For 7 films that contain silicon, the mean nearest-neighbour distance, surface energy and work function were calculated with PBEsol in the unnamed code, and the results are collected below.

```
crystal,crystal structure,film,mean nearest-neighbour distance (Å),surface energy (J/m²),work function (eV)
BaPtSi3(100),I4mm,6.6 Å,2.60,1.016,3.7
ThOsSi3(100),I4mm,8.4 Å,2.50,1.717,4.2
TiSi(110),Pnma,4.7 Å,2.46,2.045,4.5
WMoSi2Ge2(010),Amm2,4.6 Å,2.53,2.106,4.5
Si2Ge3C(11-20),P3m1,7.4 Å,2.17,0.955,4.6
PtSi(110),Pnma,7.6 Å,2.36,1.690,4.8
NiSi2(311),fluorite,19.5 Å,2.30,1.522,4.9
```

The largest work function belongs to NiSi2(311) (4.9 eV) and the smallest to BaPtSi3(100) (3.7 eV). On the whole, the mean nearest-neighbour distance is smaller where the work function is larger, although the rule is not strict. One exception is WMoSi2Ge2(010), which has a larger work function than ThOsSi3(100) (4.5 eV against 4.2 eV) but a larger mean nearest-neighbour distance (2.53 Å against 2.50 Å).